# Crystals that contain hydrogen: calculated volume per atom and entropy at 298 K

Using VASP, we computed the volume per atom and entropy at 298 K of 11 crystals that contain hydrogen at the PBEsol level. The results are listed in the table.

| crystal | structure | volume per atom (Å³) | entropy at 298 K (J/(K·mol of atoms)) |
|---|---|---|---|
| SrGaSiH | P3m1 | 18.1 | 25.3 |
| CaGaGeH | P3m1 | 17.0 | 26.9 |
| Ca3Ga3Ge2SnH3 | R3 | 17.9 | 28.2 |
| Hf3TiH8 | I4/mmm | 8.1 | 12.5 |
| Mg2H3F | Imma | 10.3 | 12.8 |
| BaH2 | Pnma | 17.8 | 19.2 |
| Ag2H | CdI2 type | 12.0 | 32.8 |
| VH2 | fluorite | 6.0 | 9.0 |
| Mg4H3F5 | Imm2 | 10.7 | 16.0 |
| Mg2FeH6 | Fm-3m | 7.1 | 9.9 |
| LiHF2 | R-3m | 8.4 | 16.5 |

The largest volume per atom in the table belongs to SrGaSiH (18.1 Å³) and the smallest volume per atom to VH2 (6.0 Å³). In general, the entropy at 298 K increases with the volume per atom, so that a larger volume per atom mostly goes along with a higher entropy at 298 K. This trend is not without exceptions. SrGaSiH has a larger volume per atom than Ag2H (18.1 Å³ against 12.0 Å³), yet its entropy at 298 K is lower (25.3 J/(K·mol of atoms) against 32.8 J/(K·mol of atoms)). Averaged over the 3 crystals that contain gallium, the volume per atom is 17.7 Å³, against 10.1 Å³ for the others.